The table lists the maximum atomic spin moment and degree of spin polarisation near the Fermi level of 9 crystals that contain iron. All values were calculated with r2SCAN in VASP. Before these calculations, all structures were relaxed with PBEsol.

\begin{tabular}{lrrr}
\hline
crystal & structure & max. spin moment of an atom (μB) & degree of spin polarisation (\%) \\
\hline
FeGe & P6/mmm & 2.2 & 7 \\
Fe2Ni & cubic Laves & 2.5 & 19 \\
Fe7W & Im-3m & 2.6 & 17 \\
Fe3Pd & P-6m2 & 2.9 & 71 \\
FeNi2 & P2/m & 2.9 & 65 \\
Fe2CoPd & P-6m2 & 3.0 & 71 \\
InFeO3 & cubic perovskite & 3.1 & 37 \\
Fe2CoPd & Cmmm & 3.1 & 55 \\
Li2FeCuO4 & I-4m2 & 3.5 & 10 \\
\hline
\end{tabular}

Sorted by maximum atomic spin moment, the table starts with FeGe at 2.2 μB. It ends with Li2FeCuO4 at 3.5 μB. The maximum atomic spin moments and the degrees of spin polarisation near the Fermi level of these crystals appear unrelated.